Listed below are the work function and surface energy of 11 films with (10-10) faces, as calculated with PBE in Quantum ESPRESSO 7.5.

```
crystal         crystal structure    film  work function (eV)  surface energy (J/m²)
AlGa2N3(10-10)              P-3m1   5.2 Å               5.148                   2.50
SiSnC2(10-10)              P6_3mc  11.6 Å               4.950                   1.58
CoNiTe4(10-10)              P-3m1   6.6 Å               4.939                   0.44
Al2PN(10-10)                 R-3m   5.5 Å               4.649                   0.31
ZrGe(10-10)             NiAs type   9.9 Å               4.325                   1.14
CuAuSb2(10-10)              P-3m1   7.5 Å               4.243                   0.29
CuSn(10-10)             NiAs type   7.3 Å               4.189                   0.77
NaHg2(10-10)               P6/mmm   4.5 Å               3.402                   0.32
ZrAlN2(10-10)               P-3m1  10.4 Å               3.312                   1.59
LiMg2(10-10)                  R32   9.5 Å               3.281                   0.67
LaY(10-10)                   R-3m   5.3 Å               3.108                   0.94
```

- Of all entries, AlGa2N3(10-10) has the highest surface energy (2.50 J/m²) and CuAuSb2(10-10) the lowest (0.29 J/m²).
- Sorting the entries by surface energy does not put them in any recognisable order of work function.
- For the crystals that contain aluminium, 3 in number, the mean surface energy is 1.47 J/m². The rest come to 0.77 J/m².
- Similar surface energy (1.58 J/m² for SiSnC2(10-10), 1.59 J/m² for ZrAlN2(10-10)) goes here with a clearly different work function (4.950 eV and 3.312 eV).